Crystals with the half-Heusler structure that contain bismuth: calculated band gaps

I ran PBEsol calculations in FLEUR MaX-R8.1 for 6 crystals with the half-Heusler structure that contain bismuth and collected their band gaps in the table below. Mean atomic mass is fixed by the formula, so it is not a result of these calculations.

```
crystal  band gap (eV)  mean atomic mass (u)
MgNiBi            0.00                 97.33
LiTbBi            0.00                124.95
LiCdBi            0.00                109.44
NbFeBi            0.60                119.24
TiCoBi            0.94                105.26
ZrCoBi            1.01                119.71
```

The mean atomic mass of NbFeBi, 119.24 u, is close to that of ZrCoBi, 119.71 u. Their band gaps are not close: 0.60 eV for NbFeBi and 1.01 eV for ZrCoBi. There is no consistent pattern linking mean atomic mass to band gap among these entries.